# Calculated density and volume per atom for crystals of space group P4/mmm

For this comparison I took 12 crystals of space group P4/mmm and calculated their density and volume per atom with PBE, using VASP 6.6.1. Unlike the other values, the mean atomic mass comes straight from the chemical formula.

| crystal | density (g/cm³) | mean atomic mass (u) | volume per atom (Å³) |
|---|---|---|---|
| Al3FeCo2 | 6.04 | 42.44 | 11.7 |
| Al2BC3 | 2.32 | 16.80 | 12.0 |
| TiPdSe2 | 7.71 | 78.06 | 16.8 |
| NaNb3 | 6.68 | 75.43 | 18.7 |
| Na2F | 1.78 | 21.66 | 20.2 |
| Ge2As3 | 5.84 | 74.01 | 21.0 |
| LaSiO | 4.57 | 61.00 | 22.2 |
| BeSe4 | 4.66 | 64.98 | 23.2 |
| NbSe2I | 6.53 | 94.44 | 24.0 |
| Si2Bi2Se | 7.41 | 110.62 | 24.8 |
| Sr3Os | 5.99 | 113.27 | 31.4 |
| AuPb5 | 9.02 | 205.50 | 37.8 |

The largest volume per atom in the table belongs to AuPb5, at 37.8 Å³, and the smallest to Al3FeCo2, at 11.7 Å³. The mean atomic mass and the volume per atom largely move in step: the higher the one, the larger the other, as a rule. The rule does not hold for TiPdSe2 compared with LaSiO. Its mean atomic mass is higher (78.06 u versus 61.00 u), but its volume per atom is smaller (16.8 Å³ versus 22.2 Å³). NaNb3 and BeSe4 also go against the trend. With 75.43 u, the mean atomic mass of NaNb3 is higher than the 64.98 u of BeSe4, but its volume per atom is smaller, at 18.7 Å³ compared with 23.2 Å³.